### Results for carbon-doped crystals: change in volume per atom and distance to the site's neighbours

We calculated the change in volume per atom and distance to the site's neighbours of 8 carbon-doped crystals with PBEsol, using VASP. The values are collected below.

| crystal | crystal structure | defect | change in volume (%) | mean distance to neighbours (Å) |
|---|---|---|---|---|
| GaAlSb2 | P3m1 | C-doped, cell of 36 atoms | -4.52 | 2.0463 |
| BSb | zinc blende | C-doped, cell of 54 atoms | -0.32 | 2.2634 |
| MnB2 | P6/mmm | C-doped, cell of 24 atoms | 0.08 | 1.6322 |
| TiMoN2 | P-3m1 | C-doped, cell of 36 atoms | 0.45 | 2.1455 |
| ZnSiN2 | P3m1 | C-doped, +3.6% biaxial strain in the (0001) plane, cell of 36 atoms | 0.45 | 1.7513 |
| Sc5InN6 | P-3m1 | C-doped, cell of 36 atoms | 0.63 | 2.2719 |
| ScAlN2 | C2/m | C-doped, cell of 32 atoms | 0.72 | 2.1478 |
| Si3Ge3N8 | Cc | C-doped, cell of 28 atoms | 1.07 | 1.8551 |

We see no clear link between the distance to the site's neighbours and the change in volume per atom among these crystals. Across the table the change in volume per atom ranges from -4.52 % for C-doped GaAlSb2 to 1.07 % for C-doped Si3Ge3N8. Crystals that contain nitrogen (5 of them) average 0.66 % in change in volume per atom, compared with -1.59 % for the remaining entries.